## Computed density of states near the Fermi level, density and mean nearest-neighbour distance for crystals of space group P4mm that contain sulfur

For 6 crystals of space group P4mm that contain sulfur, the table reports the density of states near the Fermi level, density and mean nearest-neighbour distance as calculated with PBE in the unnamed code.

| crystal | DOS within 0.2 eV of the Fermi level (states/eV per atom) | density (g/cm³) | mean nearest-neighbour distance (Å) |
|---|---|---|---|
| RhBiSO2 | 0.5 | 7.583 | 2.1604 |
| NiBiSO2 | 0.6 | 7.112 | 2.0955 |
| MnBiSO2 | 0.1 | 6.643 | 2.1472 |
| Mg2ZnCuS4 | 0.4 | 3.772 | 2.4977 |
| Mg2ZnGeS4 | 0.0 | 3.595 | 2.5804 |
| WMoS6 | 0.3 | 2.944 | 2.2212 |

Of all entries, Mg2ZnGeS4 has the largest mean nearest-neighbour distance (2.5804 Å) and NiBiSO2 the smallest mean nearest-neighbour distance (2.0955 Å). Crystals with a larger mean nearest-neighbour distance tend to have a lower density, though not in every case. Compared with NiBiSO2, RhBiSO2 has a larger mean nearest-neighbour distance (2.1604 Å against 2.0955 Å) and still a density that is higher (7.583 g/cm³ against 7.112 g/cm³).

PBE tends to give slightly larger volumes than measurement, and correspondingly slightly lower densities.